### Crystals of the Cu3Au type: Fermi velocity and density of states near the Fermi level

The table below lists the Fermi velocity and density of states near the Fermi level of 13 crystals of the Cu3Au type, as calculated with revPBE in FLEUR. The atomic positions and cell shapes had been optimized beforehand with PBEsol. The mean atomic mass is obtained from the formula, not from the computational results.

```json
[
  {"crystal": "Pt3Sn", "mean Fermi velocity (×10⁵ m/s)": 3.126, "mean atomic mass (u)": 176.0, "DOS within 0.2 eV of the Fermi level (states/eV per atom)": 0.29},
  {"crystal": "ZnAu3", "mean Fermi velocity (×10⁵ m/s)": 9.909, "mean atomic mass (u)": 164.1, "DOS within 0.2 eV of the Fermi level (states/eV per atom)": 0.31},
  {"crystal": "LiHg3", "mean Fermi velocity (×10⁵ m/s)": 11.729, "mean atomic mass (u)": 152.2, "DOS within 0.2 eV of the Fermi level (states/eV per atom)": 0.32},
  {"crystal": "LiAl3", "mean Fermi velocity (×10⁵ m/s)": 11.537, "mean atomic mass (u)": 22.0, "DOS within 0.2 eV of the Fermi level (states/eV per atom)": 0.32},
  {"crystal": "MgHg3", "mean Fermi velocity (×10⁵ m/s)": 12.155, "mean atomic mass (u)": 156.5, "DOS within 0.2 eV of the Fermi level (states/eV per atom)": 0.34},
  {"crystal": "GaAu3", "mean Fermi velocity (×10⁵ m/s)": 9.289, "mean atomic mass (u)": 165.2, "DOS within 0.2 eV of the Fermi level (states/eV per atom)": 0.36},
  {"crystal": "Cu3Pd", "mean Fermi velocity (×10⁵ m/s)": 6.994, "mean atomic mass (u)": 74.3, "DOS within 0.2 eV of the Fermi level (states/eV per atom)": 0.38},
  {"crystal": "AlPt3", "mean Fermi velocity (×10⁵ m/s)": 3.878, "mean atomic mass (u)": 153.1, "DOS within 0.2 eV of the Fermi level (states/eV per atom)": 0.66},
  {"crystal": "Fe3Ge", "mean Fermi velocity (×10⁵ m/s)": 2.530, "mean atomic mass (u)": 60.0, "DOS within 0.2 eV of the Fermi level (states/eV per atom)": 0.68},
  {"crystal": "FeNi3", "mean Fermi velocity (×10⁵ m/s)": 3.054, "mean atomic mass (u)": 58.0, "DOS within 0.2 eV of the Fermi level (states/eV per atom)": 0.72},
  {"crystal": "MnPt3", "mean Fermi velocity (×10⁵ m/s)": 4.228, "mean atomic mass (u)": 160.0, "DOS within 0.2 eV of the Fermi level (states/eV per atom)": 0.78},
  {"crystal": "GaNi3", "mean Fermi velocity (×10⁵ m/s)": 2.328, "mean atomic mass (u)": 61.5, "DOS within 0.2 eV of the Fermi level (states/eV per atom)": 0.95},
  {"crystal": "Mn3Ge", "mean Fermi velocity (×10⁵ m/s)": 1.964, "mean atomic mass (u)": 59.4, "DOS within 0.2 eV of the Fermi level (states/eV per atom)": 1.07}
]
```

Among the crystals in the table, MgHg3 has the highest Fermi velocity, at 12.155 ×10⁵ m/s, while Mn3Ge has the lowest, at 1.964 ×10⁵ m/s. A higher density of states near the Fermi level is usually accompanied by a lower Fermi velocity in this table. Not every pair follows the trend. MgHg3, whose density of states near the Fermi level is higher than that of Pt3Sn (0.34 states/eV per atom versus 0.29 states/eV per atom), has a Fermi velocity of 12.155 ×10⁵ m/s, which is higher than the 3.126 ×10⁵ m/s found for Pt3Sn.